Listed below are 7 crystals that contain nitrogen with their minimum optical phonon frequency, minimum direct gap and birefringence, all calculated in the unnamed plane-wave code with PBEsol.

```
crystal,structure,min. optical phonon at Γ (cm⁻¹),minimum direct gap (eV),"birefringence, extraordinary less ordinary index"
ThLi2N2,P-3,22.34,2.247,-0.3989
ScGa5N6,R3,137.89,2.188,0.0475
Cd2SiGeN4,I-4,120.38,1.626,-0.0473
SiC2N4,Pn-3m,-31.77,4.237,0.0000
CuBC4N4,P-43m,89.27,3.445,0.0000
HfZnGa2N4,I-42m,155.67,2.632,0.0581
YAlBN3,P3m1,-192.99,2.113,-0.2611
```

At 155.67 cm⁻¹, the minimum optical phonon frequency of HfZnGa2N4 is the highest in the table. That of YAlBN3, at −192.99 cm⁻¹, is the lowest. The birefringence and the minimum optical phonon frequency mostly rise together across the table. One exception is SiC2N4. It has a higher birefringence than Cd2SiGeN4, 0.0000 against -0.0473, but a lower minimum optical phonon frequency, −31.77 cm⁻¹ against 120.38 cm⁻¹. Phonon frequencies printed with a minus sign are imaginary. They show that the structure cannot remain stable in this form.